A survey of crystals of the CsCl type: computed density and lattice parameter a

Calculations with the unnamed plane-wave code at the PBEsol level supply the density and lattice parameter a of the 8 crystals of the CsCl type assembled in the table.

```
crystal  density (g/cm³)   a (Å)
TaRu                15.1  3.1396
TaNb                12.9  3.2778
NbRu                10.4  3.1391
VRu                  9.6  2.9705
ZnAg                 9.5  3.1161
InGe                 7.1  3.5209
AlNi                 6.1  2.8622
ErMg                 5.8  3.7981
```

No consistent connection between the density and the lattice parameter a emerges from these data. The highest density in the set belongs to TaRu (15.1 g/cm³), and the lowest to ErMg (5.8 g/cm³).